# A look at elastic constant C11, shear modulus, elastic constant C44 and basal-plane product of resistivity and mean free path in crystals that contain carbon

Here are 14 crystals that contain carbon with their elastic constant C11, shear modulus, elastic constant C44 and basal-plane product of resistivity and mean free path. Every value comes from a PBEsol calculation run in the unnamed plane-wave code.

| crystal | structure | C11 (GPa) | shear modulus (GPa) | C44 (GPa) | basal-plane product of resistivity and mean free path (×10⁻¹⁶ Ω m²) |
|---|---|---|---|---|---|
| NbC | WC type | 477.2 | 105.3 | 46 | 6.54 |
| Ti2MoCN2 | P3m1 | 551.5 | 185.2 | 210 | 7.54 |
| Ti2NbCN2 | P3m1 | 553.1 | 197.1 | 224 | 8.13 |
| TaMoC2 | R3m | 314.2 | 49.3 | 52 | 10.52 |
| Zr2Mo2CN | I-4m2 | 371.5 | 80.6 | 81 | 11.28 |
| Zr2Hf2C | P4/mmm | 230.3 | 63.9 | 66 | 11.40 |
| NbWSiC | P3m1 | 321.2 | 97.7 | 177 | 12.40 |
| AlWAsC | P3m1 | 219.0 | 43.1 | 51 | 12.84 |
| Hf2TaC3 | P-3m1 | 557.2 | 213.7 | 232 | 13.31 |
| Zr2VC3 | P-3m1 | 482.3 | 179.1 | 195 | 15.84 |
| HfMoCO | P3m1 | 445.7 | 127.3 | 109 | 16.65 |
| ZrVC2 | P-6m2 | 265.0 | 73.6 | 131 | 28.37 |
| ZrHfC2 | P4/mmm | 474.3 | 178.9 | 164 | 30.21 |
| NbAlC2 | P-6m2 | 473.4 | 136.0 | 85 | 46.19 |

Knowing the elastic constant C11 of a crystal here tells you little about its basal-plane product of resistivity and mean free path. The elastic constant C11 barely differs between Zr2VC3 (482.3 GPa) and NbAlC2 (473.4 GPa), but the basal-plane product of resistivity and mean free path clearly does, at 15.84 ×10⁻¹⁶ Ω m² and 46.19 ×10⁻¹⁶ Ω m². No crystal in the table exceeds the basal-plane product of resistivity and mean free path of NbAlC2, at 46.19 ×10⁻¹⁶ Ω m², and none falls below that of NbC, at 6.54 ×10⁻¹⁶ Ω m².